### Minimum optical phonon frequency and effective electron mass of crystals that contain lanthanum

Here are calculated values for 6 crystals that contain lanthanum, covering minimum optical phonon frequency and effective electron mass, obtained with LDA using Quantum ESPRESSO. The mean atomic mass does not depend on the calculations at all, as it is fixed by the formula.

```
crystal          min. optical phonon at Γ (cm⁻¹)  electron mass (mₑ)  mean atomic mass (u)
LaScAl2O6 (R32)                             -211               2.049                    33
LaYAl2O6 (R32)                               -95               1.208                    38
LaAlO3 (R-3c)                                 28               0.700                    43
LaYSc2O6 (Cm)                                 72               1.359                    41
KLaO2 (R-3m)                                  95               0.766                    53
LaScO3 (P3m1)                                140               1.009                    46
```

Of all the entries, LaScO3 shows the highest minimum optical phonon frequency (140 cm⁻¹) and LaScAl2O6 the lowest (-211 cm⁻¹). On the whole, a higher minimum optical phonon frequency goes along with a higher mean atomic mass in this set.

One pair that goes against the trend is LaYSc2O6 and LaAlO3. The minimum optical phonon frequency is 72 cm⁻¹ for LaYSc2O6 and 28 cm⁻¹ for LaAlO3, while the mean atomic mass is 41 u and 43 u, so the mean atomic mass of LaYSc2O6 is lower despite its higher minimum optical phonon frequency. Splitting the table, the 3 crystals that contain aluminium come to a mean minimum optical phonon frequency of -93 cm⁻¹, and the others to 102 cm⁻¹. As for the phonon table, the negative frequencies are imaginary ones written with a minus sign. Their presence means this form of the structure is not stable.